## Films with (001) faces and their density of states near the Fermi level and surface energy

VASP 6.6.1 was used with PBE for all entries. The table holds density of states near the Fermi level and surface energy. It covers 6 films with (001) faces.

| crystal | crystal structure | film | DOS within 0.2 eV of the Fermi level (states/eV per atom) | surface energy (J/m²) |
|---|---|---|---|---|
| YSb(001) | rock salt | 12.4 Å | 0.12 | 0.528 |
| Ti(001) | fcc | 6.2 Å | 2.32 | 1.629 |
| Hf2TiN3(001) | Immm | 14.2 Å | 0.53 | 2.777 |
| Ru(001) | fcc | 15.2 Å | 1.38 | 2.957 |
| NbB(001) | Cmcm | 9.5 Å | 0.31 | 3.210 |
| V2B3(001) | Cmcm | 10.4 Å | 0.47 | 3.624 |

The surface energy and the density of states near the Fermi level show no clear relation in this table. Among these crystals, Ti(001) has the highest density of states near the Fermi level. YSb(001) has the lowest one.